Here are 12 crystals that contain cobalt. For each one the table gives the transverse speed of sound, Poisson's ratio and elastic constant C13. These are calculated values, from PET-OMat-S runs in UPET 0.3.1.

| crystal | transverse speed of sound (km/s) | Poisson's ratio | C13 (GPa) |
|---|---|---|---|
| MgCoO2 (R-3m) | 4.55 | 0.21 | 66.62 |
| Al4Co2RhRu (I4/mmm) | 4.00 | 0.24 | 116.06 |
| Al4Co3Ni (R3) | 3.42 | 0.31 | 110.46 |
| Zn2AlCo3 (I4/mmm) | 3.25 | 0.28 | 132.08 |
| TiNb3Co8 (P3m1) | 3.21 | 0.30 | 115.42 |
| CoNi4Cu5 (P-6m2) | 2.80 | 0.32 | 96.33 |
| InFe2Co4Ge (P4/nmm) | 2.63 | 0.34 | 154.15 |
| Mn2CoCuSb2 (R3m) | 2.48 | 0.29 | 58.30 |
| CoCu8 (I4/mmm) | 2.43 | 0.34 | 129.17 |
| Co5Ag6Ir (P3m1) | 2.02 | 0.35 | 81.09 |
| CoCuAg2 (P-6m2) | 1.95 | 0.36 | 77.59 |
| Ta2CoCu (P4/mmm) | 1.71 | 0.40 | 149.68 |

The elastic constant C13 ranges from 58.30 GPa for Mn2CoCuSb2 to 154.15 GPa for InFe2Co4Ge. Knowing the Poisson's ratio of a crystal here does not help to guess its elastic constant C13. A calculation cannot show that a crystal can be made. Some of those listed exist only on paper.